## Change in volume per atom and distance to the site's neighbours of point defects in crystals that contain nitrogen

Here are 12 point defects in crystals that contain nitrogen. The columns show change in volume per atom and distance to the site's neighbours. These are calculated values. The method is PBEsol, and the program is VASP.

```
crystal,crystal structure,defect,change in volume (%),mean distance to neighbours (Å)
InAlN2,P3m1,"25% Si, +1.6% biaxial strain in the (0001) plane",13.117,2.474
NbW2CN2,Cm,16.7% Ta,0.037,2.197
Zr4Ti4N5,P-4m2,10% C,0.635,2.200
Al3AsPN,Imm2,"Ge-doped, cell of 30 atoms",0.332,2.354
YIn3N4,Pmmm,8.33% Pb,1.776,2.402
AlGa2N3,Cmc2_1,16.7% O,2.752,2.011
NbCrN,P4/nmm,12.5% Bi,3.911,2.411
Sc4Al3N7,R-3m,16.7% Zn,1.240,2.191
ScTiN2,P3m1,5.56% S,3.082,2.385
Al2GaN3,Cm,"Zn-doped, cell of 36 atoms",0.296,2.001
TiTaN2,P-6,11.1% Bi,1.798,2.353
Al2B3N5,Cm,"Zn-doped, cell of 30 atoms",0.222,1.936
```

- InAlN2 with 25% Si has the largest change in volume per atom in the table, at 13.117 %. NbW2CN2 with 16.7% Ta has the smallest, at 0.037 %.
- There is a trend here. Where the distance to the site's neighbours is larger, the change in volume per atom is mostly larger as well.
- Not every pair fits. Ge-doped Al3AsPN has the larger distance to the site's neighbours, 2.354 Å compared with 2.011 Å for AlGa2N3 with 16.7% O. Its change in volume per atom, 0.332 %, is smaller than the 2.752 % of AlGa2N3 with 16.7% O.